Minimum direct gaps for a set of crystals that contain oxygen

For 13 crystals that contain oxygen, the minimum direct gaps were calculated with GLLB-SC, using GPAW, and are collected in the table below. All crystal structures had first been relaxed with PBEsol, and the calculations start from these. The mean atomic mass in the table is fixed by the formula of each crystal, so no calculation is needed for it. Whether every crystal here can be made is not something these calculations answer, and some exist only on paper.

```json
[
  {"crystal": "Li6NbAsO8", "structure": "P2", "mean atomic mass (u)": 21, "minimum direct gap (eV)": 5.76},
  {"crystal": "CaTiO3", "structure": "P4mm", "mean atomic mass (u)": 27, "minimum direct gap (eV)": 4.98},
  {"crystal": "Ti2CO2", "structure": "I-4m2", "mean atomic mass (u)": 28, "minimum direct gap (eV)": 1.97},
  {"crystal": "CaMoO4", "structure": "I4_1/a", "mean atomic mass (u)": 33, "minimum direct gap (eV)": 5.47},
  {"crystal": "ZrGeO4", "structure": "Cmmm", "mean atomic mass (u)": 38, "minimum direct gap (eV)": 3.67},
  {"crystal": "AlAgO2", "structure": "R-3m", "mean atomic mass (u)": 42, "minimum direct gap (eV)": 4.27},
  {"crystal": "HfTiO4", "structure": "Pmn2_1", "mean atomic mass (u)": 48, "minimum direct gap (eV)": 6.11},
  {"crystal": "HgAs2O6", "structure": "P-31m", "mean atomic mass (u)": 50, "minimum direct gap (eV)": 2.94},
  {"crystal": "ZrHf2TiO8", "structure": "Pm", "mean atomic mass (u)": 52, "minimum direct gap (eV)": 5.15},
  {"crystal": "ZnCdW2O8", "structure": "P2", "mean atomic mass (u)": 56, "minimum direct gap (eV)": 4.88},
  {"crystal": "TaO2F", "structure": "P4_2/mmc", "mean atomic mass (u)": 58, "minimum direct gap (eV)": 4.83},
  {"crystal": "Sr3Hf2SnO9", "structure": "P-3m1", "mean atomic mass (u)": 59, "minimum direct gap (eV)": 7.74},
  {"crystal": "BaBiBrO2", "structure": "I4mm", "mean atomic mass (u)": 92, "minimum direct gap (eV)": 4.42}
]
```

Of the crystals in the table, Sr3Hf2SnO9 has the largest minimum direct gap (7.74 eV) and Ti2CO2 has the smallest minimum direct gap (1.97 eV). No clear connection between the mean atomic mass and the minimum direct gap can be read from this table. The 3 crystals that contain hafnium have a mean minimum direct gap of 6.33 eV. For the others, the mean is 4.32 eV. Although TaO2F and Sr3Hf2SnO9 are nearly equal in mean atomic mass, 58 u against 59 u, they differ clearly in minimum direct gap, 4.83 eV against 7.74 eV.